Calculated distance to the site's neighbours and change in volume per atom: point defects in crystals that contain titanium

This table gives calculated values of the distance to the site's neighbours and change in volume per atom for 6 point defects in crystals that contain titanium. All values come from GFN1-xTB calculations run in tblite.

| crystal | crystal structure | defect | mean distance to neighbours (Å) | change in volume (%) |
|---|---|---|---|---|
| Ti | hcp | 2.08% Ga | 2.97 | -0.9 |
| Ti8C5 | R-3m | Si-doped, cell of 26 atoms | 2.44 | 3.7 |
| TiN | rock salt | Y-doped, cell of 32 atoms | 2.22 | -0.4 |
| TiC | rock salt | N-doped, cell of 32 atoms | 2.14 | -0.4 |
| Ti3CN2 | P2_1/m | 12.5% B | 2.15 | 1.5 |
| Ti2CN | R-3m | 25% Se | 2.35 | 10.7 |

For these crystals, knowing the change in volume per atom tells you little about the distance to the site's neighbours. The change in volume per atom ranges from -0.9 % for Ti with 2.08% Ga to 10.7 % for Ti2CN with 25% Se.